Here we collect calculated degrees of spin polarisation near the Fermi level for 12 crystals of space group P4/mmm. The calculations used RPBE and were run in Quantum ESPRESSO. The crystal structures had been relaxed with PBE before these calculations. Unlike the other columns, the mean atomic mass follows from the chemical formula and needs no calculation.

```
crystal,degree of spin polarisation (%),mean atomic mass (u)
Mn2ZnAg,65.5,70.8
Ti4NiIr5,6.3,121.1
LaFeSO2,57.0,51.8
Fe3Co2Ni,70.3,57.3
Ti4Co5Ni,11.7,54.5
Mn2ZnCu,55.7,59.7
LaVSO2,55.5,50.8
Mn2ZnCd,60.7,71.9
Mn2ZnAu,41.6,93.1
TiNbPb2O6,13.1,65.1
Ba2NbRuO6,44.8,56.5
Mn2ZnPd,37.1,70.4
```

Of all the crystals listed, Fe3Co2Ni has the highest degree of spin polarisation near the Fermi level, at 70.3 %. The lowest value belongs to Ti4NiIr5, at 6.3 %. The degree of spin polarisation near the Fermi level and the mean atomic mass do not appear to be related in any clear way for these crystals. The 3 crystals that contain titanium have a mean degree of spin polarisation near the Fermi level of 10.4 %, compared with 54.2 % for the others.